Calculated band gaps for crystals that contain bromine

The band gaps shown here for 16 crystals that contain bromine were obtained by calculation, with PBE+D3(BJ) as the method and the unnamed code as the program. The mean atomic mass in the table is taken from the formula rather than from the calculations.

```
crystal             band gap (eV)  mean atomic mass (u)
MoPBr (P6_3mc)               0.00                    69
TaAsBr (R3m)                 0.00                   112
MoPBr (R3m)                  0.00                    69
Zn2PBr (P3m1)                0.00                    60
ScVBr6 (P-31m)               0.00                    72
Sb4As3Br3 (C2/m)             0.00                    95
Bi2IBr (C2/m)                0.46                   156
BiBr (C2/m)                  0.51                   144
Li3AgAuBr5 (Imm2)            0.92                    73
Ti3Br2Cl4F6 (C2/m)           0.93                    37
NbSeSBr2 (Cm)                1.04                    73
Ir2Br3Cl3 (Pm)               1.19                    91
NbS2Br2 (C2/m)               1.31                    63
IrBr3 (C2/m)                 1.37                   108
AuBr (P4_2/ncm)              1.52                   138
Cd3Br2Cl4 (P-1)              2.99                    71
```

Knowing the band gap of a crystal in this table tells us little about its mean atomic mass. The mean band gap is 1.70 eV for the 3 crystals that contain chlorine and 0.55 eV for all the others.